# Calculated mean nearest-neighbour distance and density for crystals of space group P6_3mc

Listed below are the mean nearest-neighbour distance and density of 10 crystals of space group P6_3mc, as calculated with r2SCAN+D3(BJ) in the unnamed code. Keep in mind that the mean atomic mass comes from the chemical formula, not from the calculations.

| crystal | mean nearest-neighbour distance (Å) | mean atomic mass (u) | density (g/cm³) |
|---|---|---|---|
| WSeS | 2.4480 | 98.29 | 8.518 |
| BiTeF | 2.6921 | 118.53 | 7.289 |
| BiTeI | 3.1177 | 154.49 | 6.636 |
| BiTeBr | 3.0482 | 138.83 | 6.539 |
| BiTeCl | 2.9866 | 124.01 | 6.215 |
| NiO2 | 1.8560 | 30.23 | 5.146 |
| In2SeS | 2.5822 | 85.17 | 5.041 |
| TiSeS | 2.4539 | 52.97 | 4.242 |
| GaS | 2.3258 | 50.89 | 3.924 |
| TiGeO4 | 1.7407 | 30.75 | 2.273 |

In most cases, the crystal with the higher mean atomic mass also has the larger mean nearest-neighbour distance. This does not hold for WSeS and In2SeS. The mean atomic mass of WSeS is higher (98.29 u against 85.17 u), but its mean nearest-neighbour distance of 2.4480 Å is smaller than the 2.5822 Å of In2SeS. Of all crystals here, TiGeO4 comes out with the smallest mean nearest-neighbour distance, 1.7407 Å. At the other end is BiTeI, with 3.1177 Å. Going down the group in the series BiTeF 2.6921 Å, BiTeCl 2.9866 Å, BiTeBr 3.0482 Å, BiTeI 3.1177 Å, the mean nearest-neighbour distance rises at every step.